This table gives the distance to the site's neighbours, change in volume per atom and density of states near the Fermi level of 7 point defects in crystals that contain gold as calculated with PBEsol in VASP.

| crystal | crystal structure | defect | mean distance to neighbours (Å) | change in volume (%) | DOS within 0.4 eV of the Fermi level (states/eV per atom) |
|---|---|---|---|---|---|
| Mg2ZnAuSn2 | R3m | Pb-doped, cell of 24 atoms | 2.858 | 2.8 | 0.291 |
| CuAu3 | Cmmm | 25% Pt | 2.831 | 1.3 | 0.303 |
| SrAu5 | P6/mmm | 16.7% Cs | 3.549 | 1.1 | 0.339 |
| Li3Au | Fm-3m | Mg-doped, cell of 32 atoms | 2.765 | 0.5 | 0.344 |
| Au4Pt | R-3m | Zn-doped, cell of 35 atoms | 2.820 | −0.1 | 0.335 |
| ZnAu5Pt6 | P-6m2 | 6.67% Ag | 2.824 | −0.1 | 0.530 |
| AuSb2 | Pa-3 | 6.25% Sn | 2.799 | −0.3 | 0.401 |

As a rule, where the density of states near the Fermi level is higher, the change in volume per atom is smaller. The tendency does not hold for Mg-doped Li3Au compared with Zn-doped Au4Pt. With 0.344 states/eV per atom its density of states near the Fermi level is higher than the 0.335 states/eV per atom of Zn-doped Au4Pt, while its change in volume per atom of 0.5 % is larger than −0.1 %.